**A comparison of volume per atom and density in crystals that contain germanium**

The table below lists the volume per atom and density of 13 crystals that contain germanium, calculated with PBE+D3(BJ) in GPAW. The mean atomic mass requires no calculation of the kind reported here, since it is fixed by the chemical formula.

```
crystal	structure	volume per atom (Å³)	density (g/cm³)	mean atomic mass (u)
SiGeN2O	Cc	12.876	3.7	28.95
LiGaGe	P6_3mc	17.042	4.8	49.76
SiGe5P6	Cm	19.614	4.1	48.09
GeSnS4	P3m1	20.903	4.2	53.26
SiGe2SnSe4S4	Pm	21.255	4.8	61.35
ZnGeAs2	I-42d	22.568	5.3	71.96
GeSnSe3S	P3m1	23.089	5.5	76.72
GeSn2Se6	P-31m	24.501	5.9	87.10
GeSe2	P4_2/nmc	25.079	5.1	76.86
GeSnSb4Se8	Cm	25.934	6.0	93.58
CrGeTe3	R-3	26.497	6.4	101.49
GeSnBi4Se8	Cm	27.278	7.2	118.50
TaInGe2Te8	Cm	28.183	7.2	121.82
```

TaInGe2Te8 shows the largest volume per atom in the set, 28.183 Å³, while the smallest volume per atom, 12.876 Å³, is found for SiGeN2O. A positive relation between volume per atom and mean atomic mass is apparent. Crystals whose volume per atom is larger generally have a higher mean atomic mass, though not in every case. One departure from the trend concerns SiGe5P6 and LiGaGe. With 19.614 Å³ against 17.042 Å³, SiGe5P6 has the larger volume per atom, but its mean atomic mass (48.09 u) is lower than that of LiGaGe (49.76 u). Taking separately the 3 crystals that contain silicon, one finds a mean volume per atom of 17.915 Å³ for them and of 24.107 Å³ for the rest.